## Volume per atom, minimum direct gap and density in a set of crystals that contain tungsten

The following table gives the volume per atom, minimum direct gap and density for 6 crystals that contain tungsten. The values are results of PBEsol calculations run in Quantum ESPRESSO.

```
crystal   structure  volume per atom (Å³)  minimum direct gap (eV)  density (g/cm³)
LiGaW2O8       P2/c                  10.7                      3.2            7.382
Ca2MgWO6      Fm-3m                  11.7                      2.9            5.451
ZnWO4          P2/c                  10.9                      2.9            7.930
HfWO5            C2                  12.1                      2.5            8.680
ZrAg2WO6        R-3                  12.2                      1.5            7.989
WS3          P4/ncc                  24.0                      0.9            4.850
```

Comparing the columns for volume per atom and density reveals no consistent trend. Density is the mean atomic mass divided by the volume per atom. With the mass in u and the volume in Å³, multiplying by 1.6605 gives the density in g/cm³. Among the entries, HfWO5 has the highest density, at 8.680 g/cm³, and WS3 has the lowest density, at 4.850 g/cm³.